This table holds the transverse speed of sound and density of 10 crystals of two elements. All values were computed in LAMMPS at the MEAM level.

\begin{tabular}{lrr}
\hline
crystal & transverse speed of sound (km/s) & density (g/cm³) \\
\hline
AlPt (R-3m) & 1.9 & 12.507 \\
Pd8Mo (I4/mmm) & 2.2 & 11.850 \\
Pd4Mo (I4/m) & 2.3 & 11.695 \\
YMg (P-6m2) & 2.5 & 3.300 \\
NiCu4 (R-3m) & 2.6 & 8.950 \\
CoCu3 (Pmmm) & 2.6 & 8.802 \\
CrCo3 (R-3m) & 2.8 & 8.476 \\
Ni3Pd (Cmmm) & 2.8 & 9.653 \\
Co7Ni (Pmm2) & 3.2 & 8.861 \\
MgAl (R-3m) & 3.3 & 2.142 \\
\hline
\end{tabular}

Of the crystals in the table, MgAl has the highest transverse speed of sound, 3.3 km/s, and AlPt the lowest, 1.9 km/s. As a tendency, the crystals with the higher densities are those with the lower transverse speeds of sound, with some exceptions. One case against the tendency: Ni3Pd has a density of 9.653 g/cm³ and YMg one of 3.300 g/cm³, but the transverse speed of sound of Ni3Pd (2.8 km/s) is higher than that of YMg (2.5 km/s). The density is almost equal for CoCu3 (8.802 g/cm³) and Co7Ni (8.861 g/cm³), but the transverse speed of sound is 2.6 km/s for the first and 3.2 km/s for the second.